# Crystals that contain indium: calculated static permittivity, Young's modulus and birefringence

We calculate the static permittivity, Young's modulus and birefringence of 16 crystals that contain indium with PBEsol in VASP, and the table below gives the results.

| crystal | structure | static relative permittivity | Young's modulus (GPa) | birefringence, extraordinary less ordinary index |
|---|---|---|---|---|
| InF3 | R-3c | 6.36 | 45 | 0.017 |
| Al2InF9 | P-3m1 | 6.59 | 143 | 0.007 |
| AlInO3 | P6_3/mmc | 10.34 | 237 | -0.052 |
| AlGaIn2O6 | P-6m2 | 11.40 | 218 | -0.022 |
| Al2GaInO6 | P-3m1 | 11.99 | 246 | -0.068 |
| ScInN2 | I-42d | 12.26 | 119 | 0.012 |
| YAl2InO6 | P-3m1 | 12.30 | 229 | -0.052 |
| CsRbLiInCl6 | F-43m | 12.77 | 34 | 0.000 |
| AlInO3 | R32 | 13.08 | 235 | -0.077 |
| LuGa2InO6 | P-3m1 | 15.66 | 207 | -0.005 |
| Sc2AlInO6 | R3 | 15.96 | 214 | -0.059 |
| YAlGaInO6 | R3 | 16.23 | 213 | -0.071 |
| Y2GaInO6 | R3 | 16.33 | 169 | -0.072 |
| LiInO2 | I4_1/amd | 23.13 | 143 | -0.012 |
| ScAlInN3 | P3m1 | 33.78 | 318 | -0.007 |
| MgZrInIr | F-43m | 36.51 | 141 | 0.000 |

AlInO3 (R32) gives the lowest birefringence we find in this table, -0.077, while InF3 gives the highest birefringence, 0.017. We see Young's modulus and birefringence move in opposite directions in most rows: a crystal with a higher Young's modulus usually has a lower birefringence. ScAlInN3 and Y2GaInO6 go against this tendency. The Young's modulus of ScAlInN3 is higher (318 GPa against 169 GPa), yet its birefringence is higher (-0.007 against -0.072).